# Band gap, electron affinity and ionisation energy: films that contain silicon

We calculated the band gap, electron affinity and ionisation energy of 17 films that contain silicon with PBEsol, using Quantum ESPRESSO. The table collects the results.

```
crystal         crystal structure              film  band gap (eV)  electron affinity (eV)  ionisation energy (eV)
SrCaSi(001)                  Pnma            18.0 Å          0.306                    2.21                    2.52
SiC(110)              zinc blende   6.2 Å, H-capped          2.342                    2.82                    5.16
SiGe(11-20)                  P3m1   3.9 Å, H-capped          2.070                    2.91                    4.98
Y2Si3N4O3(100)            P-42_1m            11.4 Å          1.645                    2.99                    4.63
SiGe3(11-20)                 P3m1   7.9 Å, H-capped          1.360                    3.33                    4.69
Si2GeSn(11-20)                R3m   6.1 Å, H-capped          1.339                    3.39                    4.73
Si2Sn(100)               I4_1/amd   4.1 Å, H-capped          1.231                    3.48                    4.71
ZnSi2SnO6(001)               C2/c             7.7 Å          2.850                    3.52                    6.37
Si3Ge(100)                 Pmn2_1  11.6 Å, H-capped          0.852                    3.69                    4.54
Si3Sn(010)                   Fmm2   9.6 Å, H-capped          0.665                    3.84                    4.51
SiGeSn(100)                  C2/m  12.4 Å, H-capped          0.411                    3.96                    4.37
SiSn(0001)                  P-6m2   7.0 Å, H-capped          0.460                    4.02                    4.49
Si2As2O(010)               Cmc2_1             6.3 Å          1.032                    4.08                    5.11
SnGeSiC(11-20)                R3m             3.7 Å          0.824                    4.13                    4.95
Si5Ge3C2(100)                Imm2             3.5 Å          0.689                    4.41                    5.10
Si7C(11-20)                  P3m1             9.1 Å          0.431                    4.52                    4.95
SiO2(0001)                 P3_121            16.4 Å          3.826                    4.56                    8.39
```

The ionisation energy ranges from 2.52 eV for SrCaSi(001) up to 8.39 eV for SiO2(0001). Crystals with a larger band gap mostly have a higher ionisation energy too. Compare Y2Si3N4O3(100) and Si5Ge3C2(100). The band gap of Y2Si3N4O3(100) is larger, 1.645 eV against 0.689 eV, but its ionisation energy is lower: 4.63 eV against 5.10 eV. Averaged over the 4 crystals that contain oxygen, the ionisation energy is 6.12 eV. Over the remaining ones it is 4.59 eV.